We used VASP with r2SCAN+D4 to calculate the minimum direct gap, mean nearest-neighbour distance and density of 7 crystals of space group R3m that contain selenium. The table shows what came out. The mean atomic mass in the table is not a calculated result, since it follows directly from the formula.

<table>
<tr><th>crystal</th><th>mean atomic mass (u)</th><th>minimum direct gap (eV)</th><th>mean nearest-neighbour distance (Å)</th><th>density (g/cm³)</th></tr>
<tr><td>BiSbTe2Se</td><td>133</td><td>0.39</td><td>3.016</td><td>6.86</td></tr>
<tr><td>Sb2TeSe2</td><td>106</td><td>0.55</td><td>2.904</td><td>6.04</td></tr>
<tr><td>BiSbSe3</td><td>114</td><td>0.43</td><td>2.860</td><td>6.67</td></tr>
<tr><td>Cd2TeSe</td><td>108</td><td>0.65</td><td>2.696</td><td>5.65</td></tr>
<tr><td>InSe</td><td>97</td><td>0.84</td><td>2.647</td><td>5.39</td></tr>
<tr><td>Ga2SeS</td><td>63</td><td>1.77</td><td>2.393</td><td>4.51</td></tr>
<tr><td>Zn4CdSe2S3</td><td>63</td><td>1.82</td><td>2.374</td><td>4.81</td></tr>
</table>

Crystals with a larger minimum direct gap mostly have a smaller mean nearest-neighbour distance. One case that goes against this is Sb2TeSe2 compared with BiSbSe3. With a minimum direct gap of 0.55 eV against 0.43 eV, Sb2TeSe2 has the larger minimum direct gap, but its mean nearest-neighbour distance of 2.904 Å is larger than the 2.860 Å of BiSbSe3. Of all the crystals in the table, BiSbTe2Se has the largest mean nearest-neighbour distance (3.016 Å) and Zn4CdSe2S3 the smallest (2.374 Å).